Calculated band gap, electron affinity and ionisation energy of films with (11-20) faces

We look at the band gap, electron affinity and ionisation energy of 13 films with (11-20) faces. The numbers are calculated, not measured. The method is r2SCAN+rVV10, and the program is VASP. The crystal structures were relaxed beforehand with r2SCAN.

| crystal | crystal structure | film | band gap (eV) | electron affinity (eV) | ionisation energy (eV) |
|---|---|---|---|---|---|
| NaCNO(11-20) | R3m | 3.5 Å | 5.6 | 1.3 | 6.887 |
| MgSiO3(11-20) | R3c | 4.8 Å | 4.0 | 2.6 | 6.568 |
| MgTe(11-20) | wurtzite | 6.8 Å | 3.2 | 2.8 | 6.051 |
| MgZn4S5(11-20) | R3m | 7.8 Å | 3.2 | 3.2 | 6.410 |
| AlBN2(11-20) | P3m1 | 7.1 Å | 2.9 | 2.3 | 5.179 |
| CsLuS2(11-20) | R-3m | 7.9 Å | 2.8 | 1.6 | 4.436 |
| Ga2AsN(11-20) | R3m | 3.6 Å | 2.4 | 3.3 | 5.710 |
| Al3SbAs2(11-20) | P3m1 | 4.1 Å | 2.1 | 3.6 | 5.753 |
| In2AsP(11-20) | P3m1 | 8.4 Å | 1.6 | 3.9 | 5.485 |
| GaAlAs2(11-20) | R3m | 8.0 Å | 1.4 | 4.1 | 5.460 |
| Ge3Sn(11-20) | R3m | 6.3 Å, H-capped | 1.3 | 3.4 | 4.735 |
| Al2SbAs(11-20) | R3m | 6.3 Å | 0.4 | 5.0 | 5.340 |
| CaZrNi2Sb2(11-20) | R3m | 8.7 Å | 0.2 | 3.6 | 3.852 |

The electron affinity is largest for Al2SbAs(11-20) (5.0 eV). It is smallest for NaCNO(11-20) (1.3 eV). Look at the band gap and the electron affinity side by side. Where the band gap is larger, the electron affinity is mostly smaller. One exception is MgTe(11-20) against CsLuS2(11-20). MgTe(11-20) has the larger band gap (3.2 eV against 2.8 eV). Yet its electron affinity is larger: 2.8 eV against 1.6 eV. The 5 crystals that contain arsenic have a mean electron affinity of 4.0 eV. The others have a mean of 2.6 eV.